Unnamed-code calculations with HSE06 gave the net spin moments per atom of the 13 crystals that contain barium set out in the table. The geometries used here come from an earlier relaxation with r2SCAN. The mean atomic mass is not a calculated result. It follows directly from the formula.

```
crystal     structure  mean atomic mass (u)  net moment per atom (μB)
Ba2FeBiO6       Fm-3m                  63.5                      0.30
Ba6Ni5O15         R32                  52.2                      0.08
BaSrFe6O8        Immm                  43.0                      1.50
BaSrCo6O8        Immm                  44.2                      0.62
Ba2SrFe3O9      P-3m1                  44.9                      0.80
BaHfCr2O7        Imma                  48.3                      0.36
Ba2NbRuO6      P4/mmm                  56.5                      0.11
BaHfV2O7         Imma                  48.2                      0.18
Ba2HfRuO6      P4/mmm                  65.0                      0.21
BaNi4O8          R-3m                  38.5                      0.15
Ba2ZrRuO6      P4/mmm                  56.3                      0.21
Ba2TiRuO6      P4/mmm                  52.0                      0.20
Ba3IrO6          C2/m                  70.0                      0.30
```

Sorting by net spin moment per atom does not bring the mean atomic mass into any recognisable order here.